### Crystals of three elements: density and volume per atom

Here we turn to 8 crystals of three elements. Their density and volume per atom, as calculated with PBE+D3 in Quantum ESPRESSO 7.5, are listed in the table that follows.

| crystal | structure | density (g/cm³) | volume per atom (Å³) |
|---|---|---|---|
| AlB3N4 | Pmm2 | 2.31 | 10.37 |
| Al2GaN3 | P3m1 | 4.22 | 10.87 |
| AlB3P4 | Pmm2 | 2.12 | 17.98 |
| GaIn2P3 | Imm2 | 4.54 | 23.91 |
| GaInS2 | R3m | 4.28 | 24.15 |
| AlSbP2 | R3m | 3.43 | 25.53 |
| K2AuP | Cmcm | 4.55 | 27.92 |
| BiPSe4 | Cmcm | 5.20 | 29.58 |

We can see a general tendency here: where the density is higher, the volume per atom is mostly larger as well. The tendency does not hold for GaIn2P3 and AlSbP2. With a higher density (4.54 g/cm³ against 3.43 g/cm³), GaIn2P3 still has a smaller volume per atom (23.91 Å³ against 25.53 Å³). Dividing the mean atomic mass by the volume per atom gives the density. In units of u and Å³ this ratio must be multiplied by 1.6605 to express the density in g/cm³. Compare Al2GaN3 with GaInS2: their density is almost the same, 4.22 g/cm³ against 4.28 g/cm³, while their volume per atom stands well apart, 10.87 Å³ against 24.15 Å³.